### The lattice parameter b, lattice parameter a and band gap of crystals of space group Fmmm that contain selenium

Calculations with PBE, carried out in GPAW 26.7.0, provide the lattice parameter b, lattice parameter a and band gap of the 7 crystals of space group Fmmm that contain selenium listed in the table below. Unlike the other columns, the mean atomic mass is not calculated but is determined by the formula alone.

| crystal | b (Å) | mean atomic mass (u) | a (Å) | band gap (eV) |
|---|---|---|---|---|
| Hg2TeSe | 9.0791 | 151.9 | 7.47 | 0.0 |
| GaTlTeSe | 11.8313 | 120.2 | 6.74 | 0.4 |
| Cs2Pd3Se4 | 11.2809 | 100.1 | 6.65 | 1.0 |
| GaInTeSe | 11.7439 | 97.8 | 6.63 | 0.0 |
| GaAgTeSe | 10.1013 | 96.0 | 6.46 | 0.0 |
| Cs2Ni3Se4 | 10.6672 | 84.2 | 6.26 | 0.6 |
| Al2TeSe | 11.3374 | 65.1 | 6.40 | 0.0 |

The largest lattice parameter a in the table belongs to Hg2TeSe, at 7.47 Å, while the smallest is that of Cs2Ni3Se4, at 6.26 Å. Crystals with a larger lattice parameter a tend to have a higher mean atomic mass as well, although the relation is not strict. Compared with Cs2Ni3Se4, Al2TeSe has the larger lattice parameter a (6.40 Å against 6.26 Å) and nevertheless the lower mean atomic mass (65.1 u against 84.2 u), contrary to the tendency.

The band gaps reported here were obtained with PBE, which usually underestimates them relative to measurement.